### The volume per atom and band gap of crystals with the fluorite structure

In this example, VASP 6.6.1 and PBE+D3 were used to calculate the volume per atom and band gap for 7 crystals with the fluorite structure, and the results are collected in the table below.

```
crystal,volume per atom (Å³),band gap (eV)
MgF2,10.187,6.3
SbO2,12.236,0.0
CdF2,13.597,2.9
CaF2,13.772,7.2
SrF2,16.541,6.8
BeCl2,17.603,1.9
SrCl2,28.480,5.3
```

A quick scan shows that the volume per atom ranges from 10.187 Å³ for MgF2 up to 28.480 Å³ for SrCl2. Comparing band gap and volume per atom in this table, no clear relation between the two appears.